**Calculated volume per atom and density of crystals of three elements**

Below are volume per atom and density of 6 crystals of three elements, calculated with LDA using GPAW 26.7.0. Unlike the other columns, the mean atomic mass needs no calculation beyond the formula.

| crystal | structure | volume per atom (Å³) | density (g/cm³) | mean atomic mass (u) |
|---|---|---|---|---|
| BaTiO3 | P4mm | 12.4 | 6.3 | 46.64 |
| PbZrO3 | cubic perovskite | 14.0 | 8.2 | 69.28 |
| SrSnP | P4/nmm | 26.9 | 4.9 | 79.10 |
| NbGeSb | P4/nmm | 18.2 | 8.7 | 95.77 |
| BiBrO | P4/nmm | 19.9 | 8.5 | 101.63 |
| PtTeSe | P3m1 | 21.2 | 10.5 | 133.88 |

On the whole, volume per atom follows mean atomic mass: where the mean atomic mass is higher, the volume per atom tends to be larger. The trend does not hold for BiBrO and SrSnP. Although the mean atomic mass of BiBrO is higher (101.63 u versus 79.10 u), its volume per atom is smaller (19.9 Å³ versus 26.9 Å³).